Results: mean nearest-neighbour distance and band gap for sheets that contain bismuth

This table holds the mean nearest-neighbour distance and band gap of 19 sheets that contain bismuth, calculated with PBEsol in VASP.

| crystal | mean nearest-neighbour distance (Å) | band gap (eV) |
|---|---|---|
| Ge2Bi2Te5 | 2.991 | 0.853 |
| Bi3SbTe4SeS | 2.937 | 0.822 |
| Bi4Sb4Te8Se3S | 2.935 | 0.779 |
| InBiTe2S | 2.858 | 0.502 |
| CoBi2Te4 | 2.847 | 0.000 |
| ScBiTe3 | 2.832 | 0.582 |
| GeSn2Bi3Sb3Se12 | 2.792 | 0.000 |
| GeSnBi2Sb2Se8 | 2.776 | 0.000 |
| Bi2IBrCl4 | 2.768 | 3.011 |
| GaBiTe3 | 2.733 | 0.164 |
| Bi2BrCl5 | 2.733 | 3.277 |
| BiSb3TeSe2S3 | 2.723 | 0.665 |
| Bi4Se5O | 2.699 | 0.926 |
| Ge2Bi2Te | 2.686 | 0.000 |
| CuBi2S4 | 2.618 | 0.000 |
| Ga2BiSbTe3Se3 | 2.608 | 0.692 |
| Fe2BiCl | 2.485 | 0.000 |
| Ta2BiAsS4O4 | 2.108 | 2.212 |
| V3Bi2PC6 | 1.941 | 0.504 |

The mean nearest-neighbour distance is almost equal for GeSnBi2Sb2Se8 and Bi2IBrCl4, 2.776 Å against 2.768 Å, yet the band gap differs clearly, 0.000 eV against 3.011 eV. In this set, knowing the mean nearest-neighbour distance of a crystal tells me little about its band gap.